# Computed mean nearest-neighbour distance, bulk modulus and Young's modulus for crystals that contain yttrium

Calculated values of mean nearest-neighbour distance, bulk modulus and Young's modulus for 8 crystals that contain yttrium are collected in the table. All calculations used BEEF-vdW and were run in VASP 6.6.1.

| crystal | mean nearest-neighbour distance (Å) | bulk modulus (GPa) | Young's modulus (GPa) |
|---|---|---|---|
| Y3ScO (Pm-3m) | 2.642 | 66.60 | 64 |
| YGaO3 (cubic perovskite) | 2.081 | 181.73 | 255 |
| Y2Sc2O (P4/mmm) | 2.530 | 68.44 | 106 |
| Y3AlO (Pm-3m) | 2.564 | 85.05 | 127 |
| BaYSe2F (P4/mmm) | 2.724 | 52.56 | 76 |
| Y3Al4Ni (Im-3m) | 3.023 | 67.75 | 65 |
| Y3GaO (Pm-3m) | 2.553 | 84.07 | 120 |
| Y3InO (Pm-3m) | 2.598 | 80.77 | 116 |

Ordered by bulk modulus, the crystals fall roughly into the reverse order of mean nearest-neighbour distance. Y3AlO is an exception: its bulk modulus is higher than that of Y2Sc2O (85.05 GPa against 68.44 GPa), yet its mean nearest-neighbour distance is larger (2.564 Å against 2.530 Å). Replacing one element by its heavier group neighbours does not shift the mean nearest-neighbour distance steadily either way: Y3AlO 2.564 Å, Y3GaO 2.553 Å, Y3InO 2.598 Å.